# Formation energy and band gap across a set of crystals of space group P6_3mc that contain selenium

Using GPAW 26.7.0 at the r2SCAN+D3(BJ) level, we computed the formation energy and band gap of 10 crystals of space group P6_3mc that contain selenium. The table collects these results. No calculation is behind the mean atomic mass. The formula of each crystal determines it.

| crystal | mean atomic mass (u) | formation energy (eV/atom) | band gap (eV) |
|---|---|---|---|
| ReTeSe | 131 | 0.019 | 0.000 |
| GaTlTeSe | 120 | -0.308 | 0.000 |
| TaSe2 | 113 | -0.938 | 0.000 |
| MoTeSe | 101 | -0.521 | 0.786 |
| GaInTeSe | 98 | -0.481 | 0.358 |
| NaGaTeSe | 75 | -0.210 | 0.000 |
| GaSe | 74 | -0.688 | 1.471 |
| GaInSeS | 74 | -0.719 | 1.343 |
| MoSeS | 69 | -0.911 | 0.897 |
| Al2TeSe | 65 | -0.591 | 1.260 |

Crystals with a higher mean atomic mass mostly have a smaller band gap, although this is a tendency rather than a strict rule. The tendency does not hold for MoTeSe and NaGaTeSe. The mean atomic mass of MoTeSe is higher, 101 u against 75 u, but its band gap, 0.786 eV, is larger than that of NaGaTeSe, 0.000 eV.

Although NaGaTeSe and GaSe agree closely in mean atomic mass (75 u and 74 u), the band gap of NaGaTeSe is 0.000 eV and that of GaSe is 1.471 eV. The 6 crystals that contain tellurium have a mean band gap of 0.401 eV, the others one of 0.928 eV.